### Calculated mean nearest-neighbour distance, maximum zone-centre phonon frequency without LO shift and elastic constant C12 of crystals of three elements

The table below lists the mean nearest-neighbour distance, maximum zone-centre phonon frequency without LO shift and elastic constant C12 of 16 crystals of three elements, all calculated with SevenNet-0 in SevenNet 0.13.0.

| crystal | mean nearest-neighbour distance (Å) | max. phonon at Γ, no LO shift (cm⁻¹) | C12 (GPa) |
|---|---|---|---|
| Ge3Sn3N8 (P-6) | 1.9147 | 780.12 | 101.64 |
| LiTaO3 (R-3c) | 2.0001 | 870.12 | 62.93 |
| ZrV2N3 (I4/mmm) | 2.0112 | 524.97 | 283.03 |
| LiSnO3 (P4mm) | 2.0521 | 654.27 | 48.04 |
| ScIn3O6 (R3) | 2.1299 | 567.34 | 139.45 |
| NdIrO3 (cubic perovskite) | 2.1655 | 679.03 | 120.38 |
| CuAsF4 (R-3m) | 2.2055 | 306.44 | 105.22 |
| TaNbC2 (P4/mmm) | 2.2462 | 525.81 | 290.02 |
| CoWGe (P-62m) | 2.4068 | 267.83 | 211.22 |
| MnCoNi6 (P4/mmm) | 2.4891 | 283.93 | 149.51 |
| Mn3CdGe2 (P6/mmm) | 2.5133 | 294.16 | 47.86 |
| CoCuMo2 (P4/mmm) | 2.6076 | 214.52 | 276.52 |
| LiTaSe2 (P6_3/mmc) | 2.6505 | 224.93 | 66.37 |
| Mn2FePt9 (P4/mmm) | 2.7561 | 180.39 | 199.31 |
| CaGeS2 (R-3m) | 2.7698 | 280.41 | 49.62 |
| MgCdPt4 (P-6) | 2.8306 | 242.47 | 127.44 |

There is a rough trend that the maximum zone-centre phonon frequency without LO shift is lower where the mean nearest-neighbour distance is larger. NdIrO3 and ZrV2N3 go the other way. Although the mean nearest-neighbour distance of NdIrO3 (2.1655 Å) is larger than that of ZrV2N3 (2.0112 Å), the maximum zone-centre phonon frequency without LO shift of NdIrO3 (679.03 cm⁻¹) is higher than that of ZrV2N3 (524.97 cm⁻¹). In terms of maximum zone-centre phonon frequency without LO shift, Mn2FePt9 sits at the low end with 180.39 cm⁻¹ and LiTaO3 at the high end with 870.12 cm⁻¹.